**Calculated density and mean nearest-neighbour distance of crystals of space group I4/mmm**

Calculations with PBEsol in VASP provided the density and mean nearest-neighbour distance for the 10 crystals of space group I4/mmm in the following table. No calculation is needed for the mean atomic mass, which is determined by the formula.

| crystal | mean atomic mass (u) | density (g/cm³) | mean nearest-neighbour distance (Å) |
|---|---|---|---|
| MgC2 | 16.11 | 2.2 | 1.5675 |
| SrCaGa2H2F8 | 30.08 | 3.8 | 1.9263 |
| K2CuF4 | 31.10 | 3.4 | 2.1705 |
| Zr2GeO6 | 39.01 | 6.3 | 2.1486 |
| V7Mn | 51.44 | 6.8 | 2.5195 |
| Nd2MnO4 | 58.20 | 7.4 | 2.1322 |
| Hf2VC3 | 73.99 | 11.0 | 2.1488 |
| Cs2Mg5Sn3 | 74.35 | 4.0 | 3.1294 |
| ZnSn4Te5 | 117.82 | 6.6 | 2.9929 |
| In3Au8Pd4Bi | 159.68 | 15.1 | 2.8345 |

Where the density is higher, the mean atomic mass is in most cases higher too. For V7Mn and Cs2Mg5Sn3, the tendency is reversed. Although V7Mn has the higher density (6.8 g/cm³ against 4.0 g/cm³), its mean atomic mass of 51.44 u is lower than that of Cs2Mg5Sn3, 74.35 u. Although its atoms are heavier, Cs2Mg5Sn3 is the less dense of the two because they take up more room, 30.739 Å³ per atom against 12.507 Å³ for V7Mn. A further exception is found for Nd2MnO4 and ZnSn4Te5: Nd2MnO4 has the higher density (7.4 g/cm³ against 6.6 g/cm³), yet its mean atomic mass is lower, at 58.20 u compared with 117.82 u for ZnSn4Te5. With a volume per atom of 29.475 Å³, against 13.073 Å³ for Nd2MnO4, ZnSn4Te5 ends up less dense even though its atoms weigh more. Of all entries, In3Au8Pd4Bi has the highest density (15.1 g/cm³) and MgC2 the lowest (2.2 g/cm³).